## Change in volume per atom and distance to the site's neighbours of point defects in crystals that contain oxygen

Calculated change in volume per atom and distance to the site's neighbours of 7 point defects in crystals that contain oxygen are given below. Method: PET-OMat-S. Program: UPET.

```
crystal    crystal structure                      defect  change in volume (%)  mean distance to neighbours (Å)
VSeO4                 P2_1/c                    6.25% Cl                 3.325                            2.445
HfSi2SnO8              I-4m2                       25% B                −1.970                            1.503
WSnO5                     Pm  Ta-doped, cell of 28 atoms                 0.506                            2.019
MgZnO2                  R-3m  Al-doped, cell of 32 atoms                 0.744                            1.984
ZrO2                  P2_1/c                    12.5% Nb                −0.722                            2.132
LiTaO3                   R3c  Ti-doped, cell of 40 atoms                −0.050                            2.003
Ge2N2O                Cmc2_1  Si-doped, cell of 40 atoms                −1.322                            1.724
```

The distance to the site's neighbours of VSeO4 with 6.25% Cl, 2.445 Å, is the largest in the table. That of HfSi2SnO8 with 25% B, 1.503 Å, is the smallest. The table shows a tendency toward a larger distance to the site's neighbours in crystals with a larger change in volume per atom. Against the tendency: change in volume per atom 0.744 % for Al-doped MgZnO2 and −0.722 % for ZrO2 with 12.5% Nb, distance to the site's neighbours 1.984 Å and 2.132 Å. The distance to the site's neighbours of Al-doped MgZnO2 is thus smaller despite its larger change in volume per atom.